The following table gives calculated change in volume per atom, distance to the site's neighbours and density of states near the Fermi level for 12 bismuth-doped crystals. The calculations used r2SCAN+rVV10 and were carried out in VASP 6.6.1.

| crystal | crystal structure | defect | change in volume (%) | mean distance to neighbours (Å) | DOS within 0.4 eV of the Fermi level (states/eV per atom) |
|---|---|---|---|---|---|
| VS2 | P6_3mc | Bi-doped, cell of 24 atoms | 10.05 | 2.591 | 0.481 |
| TaW2MoS8 | Pmm2 | Bi-doped, cell of 24 atoms | 5.85 | 2.647 | 0.152 |
| NbW3Se8 | Pmm2 | Bi-doped, cell of 24 atoms | 5.01 | 2.764 | 0.397 |
| TiMoN2 | P-6m2 | Bi-doped, cell of 36 atoms | 3.76 | 2.380 | 0.360 |
| TaWMo2Se8 | P-6m2 | Bi-doped, cell of 36 atoms | 3.34 | 2.826 | 0.280 |
| IrTe2 | CdI2 type | Bi-doped, cell of 27 atoms | 3.20 | 2.996 | 0.425 |
| WC | WC type | Bi-doped, cell of 36 atoms | 2.28 | 2.381 | 0.181 |
| PdSe2 | Pa-3 | Bi-doped, cell of 24 atoms | 1.63 | 2.708 | 0.521 |
| ZrPdWS6 | Cm | Bi-doped, cell of 27 atoms | 1.53 | 2.988 | 0.216 |
| TaSnSe4 | P2/m | Bi-doped, cell of 24 atoms | 1.28 | 2.861 | 0.292 |
| Sn3Te4 | R-3m | Bi-doped, cell of 28 atoms | 1.14 | 3.145 | 0.462 |
| Hf3WSe8 | Pmm2 | Bi-doped, cell of 24 atoms | 0.56 | 3.164 | 0.450 |

The change in volume per atom spans a range from 0.56 % for Bi-doped Hf3WSe8 up to 10.05 % for Bi-doped VS2. Sorting by distance to the site's neighbours and by change in volume per atom gives broadly opposite orders, since crystals with a larger distance to the site's neighbours tend to have a smaller change in volume per atom. Bi-doped NbW3Se8 and Bi-doped WC go against this tendency. The distance to the site's neighbours of Bi-doped NbW3Se8 (2.764 Å) is larger than that of Bi-doped WC (2.381 Å), yet its change in volume per atom (5.01 %) is larger than the change in volume per atom of Bi-doped WC (2.28 %).